## Results for crystals that contain niobium: density and mean nearest-neighbour distance

For 11 crystals that contain niobium I computed the density and mean nearest-neighbour distance with PET-OMAD-S in UPET 0.3.1. The table gives the results. The mean atomic mass requires no calculation beyond the formula itself.

| crystal | structure | mean atomic mass (u) | density (g/cm³) | mean nearest-neighbour distance (Å) |
|---|---|---|---|---|
| Ti2TaNbAl4 | I4/mmm | 59.7 | 6.161 | 2.8029 |
| Ta3NbWMo3 | Cmm2 | 138.4 | 14.021 | 2.7496 |
| Ta3Nb3P4N2 | C2 | 81.1 | 9.632 | 2.3836 |
| Nb2SnC | P6_3/mmc | 79.1 | 8.452 | 2.3798 |
| TaNb4C5 | C2/m | 61.3 | 9.235 | 2.2085 |
| Ta2Nb2CN3 | Cmm2 | 75.2 | 11.573 | 2.2074 |
| NbW2CN2 | P3m1 | 83.4 | 13.325 | 2.1643 |
| Li2TaNbO6 | P4/m | 38.4 | 5.656 | 2.0474 |
| ZrNb2Si2N5 | R3m | 40.3 | 6.805 | 2.0389 |
| YNbO4 | Cmmm | 41.0 | 5.191 | 2.0198 |
| Nb2O5 | C2/m | 38.0 | 4.525 | 1.8619 |

As a tendency, I see a larger mean nearest-neighbour distance in the crystals whose mean atomic mass is higher. Compared with Ti2TaNbAl4, NbW2CN2 has a higher mean atomic mass (83.4 u against 59.7 u) and still a mean nearest-neighbour distance that is smaller (2.1643 Å against 2.8029 Å).